The table lists the shear modulus, minimum optical phonon frequency and transverse speed of sound of 16 crystals that contain tungsten, calculated with PET-OMAD-S in UPET. Unlike the other columns, the mean atomic mass is taken from the formula, not from the calculations.

```
crystal     structure  shear modulus (GPa)  mean atomic mass (u)  min. optical phonon at Γ (cm⁻¹)  transverse speed of sound (km/s)
ZnWS4            P2/c                12.52                  62.9                             30.4                               1.6
HfWSi2         P4/mmm                29.31                 104.6                             42.2                               1.6
La2WO6           Ccce                21.47                  62.0                             33.7                               1.8
Ti2Pd3WGe3       Amm2                60.76                  90.7                             92.8                               2.5
TaWMo2           P2/m                89.03                 139.2                            135.1                               2.5
VWGe2            Pmm2                72.79                  95.0                            106.1                               2.6
NbWMo2        Heusler                90.76                 117.2                            179.9                               2.7
TaAl7Rh3W        P312                66.93                  71.9                             76.9                               2.9
HfWO4             P-1               100.21                  71.1                            126.5                               3.0
TaWN           P4/nmm               162.52                 126.3                            108.3                               3.1
Zr3WSi2          Fmm2                86.14                  85.6                            106.6                               3.2
HfWMoC3          P3m1               144.19                  82.4                             89.8                               3.4
VWC2            P-6m2               115.02                  64.7                            222.8                               3.5
TaW2CN2          Amm2               188.92                  98.1                            126.2                               3.5
Ti2WN3         I4/mmm               124.50                  53.6                            -55.0                               3.7
WSiGe            I4mm               152.99                  94.9                            183.7                               3.7
```

- Averaged over the 3 crystals that contain carbon, the transverse speed of sound is 3.5 km/s. Over the remaining crystals it is 2.7 km/s.
- Crystals with a higher transverse speed of sound tend to have a higher shear modulus as well, though not without exception.
- Compare VWC2 and TaWN: the first has the higher transverse speed of sound, 3.5 km/s against 3.1 km/s, but its shear modulus is lower, 115.02 GPa against 162.52 GPa.

The table follows the usual convention of reporting imaginary phonon frequencies as negative values. Any such value indicates that the structure is unstable in the form considered.